Crystals that contain lead, calculated effective hole mass and band gap

The table lists the effective hole mass and band gap of 8 crystals that contain lead, calculated with PBE+rVV10L in VASP. Structural relaxation was done separately, with PBEsol.

```
crystal,structure,hole mass (mₑ),band gap (eV)
Pb2SeS,P3m1,0.24,1.102
Ti2SnPbO6,P4/mmm,0.34,1.002
ScNbPb2O6,Fm-3m,0.46,2.568
LaNbPb2O6,Fm-3m,0.55,1.619
CdPbSeS,R3m,0.78,1.230
PbSe2O5,P2_1/c,1.48,3.021
PbS2O5,P2_1/c,1.56,3.663
PbTe2O5,P2_1/c,2.27,2.660
```

Crystals with a larger effective hole mass mostly have a larger band gap as well. An exception: the effective hole mass of CdPbSeS is larger than that of ScNbPb2O6 (0.78 mₑ against 0.46 mₑ), but its band gap is smaller (1.230 eV against 2.568 eV). Range of the band gap: from 1.002 eV for Ti2SnPbO6 to 3.663 eV for PbS2O5. The band gap falls step by step along PbS2O5 3.663 eV, PbSe2O5 3.021 eV, PbTe2O5 2.660 eV, where one element is replaced by the next in its group.